Calculated distance to the site's neighbours and change in volume per atom of point defects in crystals that contain silver

For 10 point defects in crystals that contain silver, the table gives the distance to the site's neighbours and change in volume per atom as calculated with PBEsol in GPAW 26.7.0.

| crystal | crystal structure | defect | mean distance to neighbours (Å) | change in volume (%) |
|---|---|---|---|---|
| AlAgSb4O12 | P2/m | 25% Sn | 2.0627 | −1.9 |
| CuAg5Ge2 | Pmm2 | 25% Zn | 2.7915 | −1.4 |
| Cu2AgSn | Amm2 | 25% As | 2.8185 | −1.2 |
| Zr2Ag | I4/mmm | 11.1% In | 3.0558 | 0.6 |
| ZnCuAgSnTe4 | I-4 | Bi-doped, cell of 32 atoms | 2.9656 | 0.7 |
| GaAgTe2 | I-42d | 25% Hg | 2.7826 | 1.7 |
| Na2In3AgS6 | C2/m | Sb-doped, cell of 36 atoms | 2.8799 | 2.5 |
| Ga3AgAs2Se2 | P-4m2 | Ca-doped, cell of 32 atoms | 2.7891 | 2.6 |
| NiCu3Ag2Sn2 | Amm2 | 25% Bi | 2.8901 | 2.7 |
| Ag2S | Cmcm | 25% As, −1% biaxial strain in the (001) plane | 2.6719 | 7.2 |

Highest value of change in volume per atom: Ag2S with 25% As, 7.2 %. Lowest value: AlAgSb4O12 with 25% Sn, −1.9 %. Between the change in volume per atom and the distance to the site's neighbours there is no clear relation in this data.